Crystals of space group I4/mmm: calculated density, mean nearest-neighbour distance and formation energy

Using PET-OMAD-S in UPET, we calculated the density, mean nearest-neighbour distance and formation energy of 16 crystals of space group I4/mmm, which the table below summarizes.

| crystal | density (g/cm³) | mean nearest-neighbour distance (Å) | formation energy (eV/atom) |
|---|---|---|---|
| Hf6TaWC8 | 13.532 | 2.239 | -0.85 |
| Ag8Au | 11.760 | 2.862 | -0.02 |
| Zr2Ag | 7.820 | 2.991 | -0.12 |
| V2Mo | 8.010 | 2.600 | -0.10 |
| Mg2Zn | 3.319 | 2.820 | -0.04 |
| Sn3Te2Se | 6.483 | 3.027 | -0.33 |
| K2PdH4 | 2.485 | 1.979 | -0.31 |
| SrCu2Si2 | 5.346 | 2.559 | -0.40 |
| Sr2Cu6P5 | 5.926 | 2.467 | -0.51 |
| SrLi2Ga2 | 3.731 | 2.690 | -0.30 |
| ZnPb3Se2S2 | 7.564 | 2.744 | -0.44 |
| Li2Zn | 2.772 | 2.703 | -0.09 |
| Al2Ga | 4.160 | 2.832 | 0.02 |
| LaCu2Si2 | 6.478 | 2.549 | -0.61 |
| In3Sb2P | 6.799 | 2.801 | 0.04 |
| CaN2 | 3.051 | 1.607 | -0.68 |

Crystals with a higher formation energy tend to have a larger mean nearest-neighbour distance as well. The trend does not hold for Li2Zn and Sn3Te2Se. Although the formation energy of Li2Zn is higher (-0.09 eV/atom compared with -0.33 eV/atom), its mean nearest-neighbour distance is smaller, at 2.703 Å against 3.027 Å.